# Computed mean nearest-neighbour distance and density for crystals that contain nitrogen

This table brings together 9 crystals that contain nitrogen and reports their mean nearest-neighbour distance and density, which we compute with LDA in SIESTA 5.4.2. We derive the mean atomic mass from the formula rather than from the calculations. Calculations with LDA usually yield slightly too small volumes and, as a result, slightly too high densities.

```
crystal     structure  mean nearest-neighbour distance (Å)  density (g/cm³)  mean atomic mass (u)
TaNbCN             C2                                 2.21            11.54                    75
Ga4P3N          P-43m                                 2.15             4.60                    48
Ta2PdBr3N3         Cm                                 2.12             8.01                    83
Ti5CN4           I4/m                                 2.09             5.51                    31
Ti2MoN3          Immm                                 2.08             6.92                    39
Al2PN              Cm                                 2.01             2.84                    25
Al3GaIn2N6         Cm                                 1.93             5.39                    39
B4PN3            P3m1                                 1.60             3.43                    15
BC2N             Pmm2                                 1.54             3.51                    12
```

TaNbCN has the largest mean nearest-neighbour distance in the table, 2.21 Å, and BC2N the smallest, 1.54 Å. The table shows a tendency for the mean nearest-neighbour distance to increase along with the mean atomic mass. Al3GaIn2N6 and Ti5CN4 run against this trend: Al3GaIn2N6 has the higher mean atomic mass (39 u against 31 u), yet its mean nearest-neighbour distance is smaller, 1.93 Å against 2.09 Å.